Table of mean nearest-neighbour distance and maximum atomic spin moment for films with (001) faces

The table holds mean nearest-neighbour distance and maximum atomic spin moment for 7 films with (001) faces. The values come from PBEsol calculations run in Quantum ESPRESSO.

| crystal | crystal structure | film | mean nearest-neighbour distance (Å) | max. spin moment of an atom (μB) |
|---|---|---|---|---|
| FeCo2(001) | I4/mmm | 15.9 Å | 2.4410 | 2.55 |
| Co2Cu3(001) | Immm | 6.1 Å | 2.4191 | 1.67 |
| Co(001) | fcc | 10.4 Å | 2.4182 | 1.87 |
| CoCu(001) | Pmmn | 10.0 Å | 2.4129 | 1.62 |
| MnSi(001) | P2_13 | 8.9 Å | 2.3101 | 2.57 |
| Cr3S4(001) | C2/m | 10.4 Å | 2.2738 | 2.66 |
| NiWO4(001) | P2/c | 7.4 Å | 1.8408 | 1.48 |

In this table, mean nearest-neighbour distance and maximum atomic spin moment show no clear relation.